Band gaps of crystals that contain chlorine

The table below lists the band gaps of 7 crystals that contain chlorine, calculated with rSCAN in VASP. Structural relaxation had been performed separately, with LDA, before the values reported here were computed. Mean atomic masses are also listed. They follow from the formula of each crystal rather than from the calculations.

\begin{tabular}{lrr}
\hline
crystal & band gap (eV) & mean atomic mass (u) \\
\hline
Li6MgCl8 (Fm-3m) & 7.22 & 23.30 \\
Li6CdCl8 (Fm-3m) & 4.94 & 29.18 \\
Cs2SnCl6 (Fm-3m) & 3.04 & 66.36 \\
Cs2TeCl6 (Fm-3m) & 2.62 & 67.35 \\
Cd2HgCl6 (Immm) & 2.31 & 70.90 \\
Na2Cl3 (R-3c) & 0.00 & 30.47 \\
Au2Cl3 (R-3c) & 0.00 & 100.06 \\
\hline
\end{tabular}

The mean atomic mass and the band gap show a broad tendency to run in opposite directions. Crystals with a higher mean atomic mass mostly have a smaller band gap. Against this tendency, Cs2TeCl6 has a higher mean atomic mass than Na2Cl3 (67.35 u and 30.47 u) but a larger band gap (2.62 eV and 0.00 eV).